Record of minimum optical phonon frequency, volume per atom and maximum zone-centre phonon frequency without LO shift for crystals that contain silicon

Runs in GPAW 26.7.0 with PBEsol gave the minimum optical phonon frequency, volume per atom and maximum zone-centre phonon frequency without LO shift of the 7 crystals that contain silicon listed in the table. The mean atomic mass was added from the formula and did not come from the calculations.

```
crystal,mean atomic mass (u),min. optical phonon at Γ (cm⁻¹),volume per atom (Å³),"max. phonon at Γ, no LO shift (cm⁻¹)"
CdCu2SiTe4 (I-42m),97.2,41.9,27.225,351.7
Si2Ge (P3m1),42.9,71.2,20.965,484.0
ZrSiGe2 (Pmm2),66.1,-85.3,19.504,348.7
SiPbC2 (P-4m2),64.8,190.1,13.714,676.9
VSi2 (I4/mmm),35.7,306.0,12.609,402.2
NiRuSi2 (P2_1),54.0,144.7,12.011,444.1
SnSiO4 (P-4m2),35.1,90.0,10.477,788.8
```

The volume per atom ranged from 10.477 Å³ for SnSiO4 up to 27.225 Å³ for CdCu2SiTe4. The table showed a tendency for the mean atomic mass to be higher in crystals whose volume per atom was larger. One case ran the other way: Si2Ge, with the larger volume per atom (20.965 Å³ against 13.714 Å³ for SiPbC2), had a mean atomic mass of 42.9 u, lower than the 64.8 u of SiPbC2. A negative frequency in the phonon table stood for an imaginary frequency, which meant that the structure was not stable in this form.